**Table of density, band gap and volume per atom for crystals of space group Pmc2_1**

This page collects calculated density, band gap and volume per atom for 7 crystals of space group Pmc2_1. The calculations used LDA in SIESTA.

| crystal | density (g/cm³) | band gap (eV) | volume per atom (Å³) |
|---|---|---|---|
| PdPtSiGe | 11.0 | 0.00 | 15.21 |
| TaVGe4 | 9.3 | 0.00 | 15.57 |
| FePdB2 | 8.7 | 0.00 | 8.75 |
| SrPbO2 | 8.1 | 0.95 | 16.75 |
| ZnCdTe2 | 5.9 | 0.96 | 30.41 |
| Sn2SeS | 5.9 | 0.51 | 24.68 |
| InAlSb2 | 5.1 | 0.57 | 31.19 |

In this table, volume per atom and band gap tend to rise together. Sn2SeS and SrPbO2 go against this tendency. Sn2SeS has the larger volume per atom (24.68 Å³ against 16.75 Å³), but its band gap is smaller (0.51 eV against 0.95 eV).

With LDA, calculated band gaps usually come out below the measured values.